Below are the volume per atom and formation energy of 9 crystals that contain silicon. All values come from PET-OMat-S calculations run in UPET 0.3.1.

```
crystal             volume per atom (Å³)  formation energy (eV/atom)
VMoSi4 (Cmme)                      13.25                       -0.45
NiRuSi4 (P4/nmm)                   14.29                       -0.34
V4Co4SiSn3 (P-43m)                 15.49                       -0.20
CsLaSi4 (C222_1)                   24.71                       -0.09
Mo3Si (Fm-3m)                      14.88                       -0.05
SiGe5 (P3m1)                       23.23                        0.01
Si4Ge5Sn (Imm2)                    23.29                        0.05
Si4GeSn (Cm)                       25.16                        0.16
SiSn (R3m)                         27.83                        0.22
```

Where the volume per atom is larger, the formation energy is mostly higher too. Compare CsLaSi4 and SiGe5: the volume per atom is 24.71 Å³ for CsLaSi4 and 23.23 Å³ for SiGe5, while the formation energy is -0.09 eV/atom and 0.01 eV/atom. So the crystal with the larger volume per atom here has the lower formation energy. The formation energy is highest for SiSn (0.22 eV/atom) and lowest for VMoSi4 (-0.45 eV/atom).